Below are 9 crystals of three elements with their formation energy, Debye temperature and longitudinal speed of sound. The values come from calculations with LDA, run in GPAW.

```
crystal     structure  formation energy (eV/atom)  elastic Debye temperature (K)  longitudinal speed of sound (km/s)
SiSnC2          P-4m2                       0.345                          673.9                                 7.9
NaSnAs         P6_3mc                      -0.318                          227.0                                 3.5
TiAlCu2       Heusler                      -0.342                          457.3                                 6.2
TiTaGe2          Amm2                      -0.370                          295.6                                 4.8
NbCu3S4         P-43m                      -0.698                          323.2                                 4.5
HfNb3C4         Pm-3m                      -0.749                          715.6                                 8.0
SrLiAs          P-6m2                      -0.992                          319.3                                 4.6
ScRhSe   half-Heusler                      -1.111                          310.0                                 5.2
Y4PS3           Pm-3m                      -2.204                          430.2                                 6.2
```

SiSnC2 has the highest formation energy in the table, 0.345 eV/atom. Y4PS3 has the lowest formation energy, -2.204 eV/atom. No clear link between longitudinal speed of sound and formation energy appears in these data. SiSnC2 and HfNb3C4 have nearly the same longitudinal speed of sound, 7.9 km/s and 8.0 km/s. Their formation energy differs clearly, 0.345 eV/atom against -0.749 eV/atom.